## Calculated band gap, mean nearest-neighbour distance, surface energy and electron affinity for films with (010) faces

This brief covers 12 films with (010) faces. For each, it gives band gap, mean nearest-neighbour distance, surface energy and electron affinity. The values come from r2SCAN+rVV10 calculations run in the unnamed plane-wave code.

```
crystal,crystal structure,film,band gap (eV),mean nearest-neighbour distance (Å),surface energy (J/m²),electron affinity (eV)
YSc2In2N5(010),Imm2,4.6 Å,1.346,2.2416,1.2,2.702
InAgS2(010),Pna2_1,8.2 Å,1.642,2.4426,0.5,4.484
PbO2(010),Pbcn,14.8 Å,0.416,2.1154,1.3,7.231
MgVO3(010),Cmcm,5.1 Å,1.736,1.8137,1.0,3.333
PdS2(010),Pbca,5.6 Å,0.733,2.1521,0.6,4.975
NbAlO4(010),Pbcn,5.6 Å,4.345,1.7932,1.1,3.432
KCSN(010),Pbcm,16.4 Å,4.553,1.7119,0.3,1.632
AlGa3PN3(010),Cm,8.3 Å,1.608,1.9402,1.1,3.661
AlGaIn3P5(010),Cm,6.0 Å,0.879,2.4067,1.0,4.707
SrW2O6(010),C2/m,8.8 Å,1.925,1.9155,1.2,4.235
CoP2(010),P2_1/c,11.1 Å,0.230,2.1649,2.1,5.158
TaGaO4(010),P2/c,11.2 Å,3.707,1.8935,1.7,4.192
```

The electron affinity and the band gap tend to move in opposite directions. Crystals with a larger electron affinity mostly have a smaller band gap. SrW2O6(010) goes against this trend. Its electron affinity is larger than that of YSc2In2N5(010), 4.235 eV against 2.702 eV. Yet its band gap is larger, 1.925 eV against 1.346 eV. Split the table by whether the crystals contain nitrogen. The 3 that do average 2.665 eV in electron affinity. The rest average 4.639 eV. SrW2O6(010) and TaGaO4(010) match closely in electron affinity (4.235 eV, 4.192 eV). They part clearly in band gap (1.925 eV, 3.707 eV). For electron affinity, PbO2(010) leads with 7.231 eV. KCSN(010) comes last with 1.632 eV.